For 10 crystals of three elements, the formation energy and mean nearest-neighbour distance were calculated with vdW-DF-cx, using SIESTA. The values are given in the table below. The values of the mean atomic mass follow directly from the chemical formula and are not calculated results.

| crystal | structure | mean atomic mass (u) | formation energy (eV/atom) | mean nearest-neighbour distance (Å) |
|---|---|---|---|---|
| BaCuH3 | cubic perovskite | 41 | -0.42 | 2.1070 |
| LuScO3 | I4/mcm | 54 | -3.20 | 2.1456 |
| AlAuO2 | P4/mmm | 64 | -1.19 | 2.0194 |
| Ti3Cu4W | I4mm | 73 | -0.03 | 2.5624 |
| PdBrCl | R3m | 74 | -0.48 | 2.5605 |
| RuPbSe4 | Cmmm | 104 | 0.10 | 2.5483 |
| LiSnBi | half-Heusler | 112 | -0.09 | 3.1429 |
| NiAgSn8 | C222 | 112 | -0.05 | 2.7458 |
| InGeTe3 | P-31m | 114 | -0.18 | 2.6632 |
| ZnCdBi4 | F222 | 169 | 0.18 | 2.8609 |

Of the crystals listed, LiSnBi has the largest mean nearest-neighbour distance, at 3.1429 Å, and AlAuO2 the smallest, at 2.0194 Å. A larger mean nearest-neighbour distance tends to go with a higher mean atomic mass in this table. This does not hold for Ti3Cu4W and RuPbSe4. The mean nearest-neighbour distance of Ti3Cu4W is larger (2.5624 Å against 2.5483 Å), but its mean atomic mass is lower (73 u against 104 u).